The table below lists density and volume per atom for 10 crystals of space group Fm-3m, calculated with PBE in VASP 6.6.1. Mean atomic masses follow from the formulas alone and are not part of the computed results.

```
crystal,density (g/cm³),volume per atom (Å³),mean atomic mass (u)
InRu3,11.2,15.5,104.5
SmO3,8.1,10.1,49.6
Nb8H,8.1,16.9,82.7
GaSb3,7.0,25.6,108.8
SiTe3,6.6,25.8,102.7
In3P,6.3,24.8,93.9
As,5.5,22.8,74.9
Si2SnSe6,4.6,25.9,72.1
Ca2SiS6,2.7,20.2,33.4
K3Pd,2.4,38.8,55.9
```

The density ranges from 2.4 g/cm³ for K3Pd to 11.2 g/cm³ for InRu3. The data indicate that a smaller volume per atom is usually found alongside a higher density.

SiTe3 and Ca2SiS6 do not follow the tendency. The density is 6.6 g/cm³ for SiTe3 and 2.7 g/cm³ for Ca2SiS6, so higher for SiTe3, while the volume per atom of SiTe3 (25.8 Å³) is larger than that of Ca2SiS6 (20.2 Å³). That SiTe3 is denser than Ca2SiS6, while having the larger volume per atom, is explained by the masses of its atoms. They average 102.7 u, compared with 33.4 u in Ca2SiS6, and this outweighs the difference in volume. The mean density is 4.6 g/cm³ among the 3 crystals that contain silicon and 6.9 g/cm³ among the remainder.

PBE usually gives volumes slightly larger than measured, and so densities slightly too low.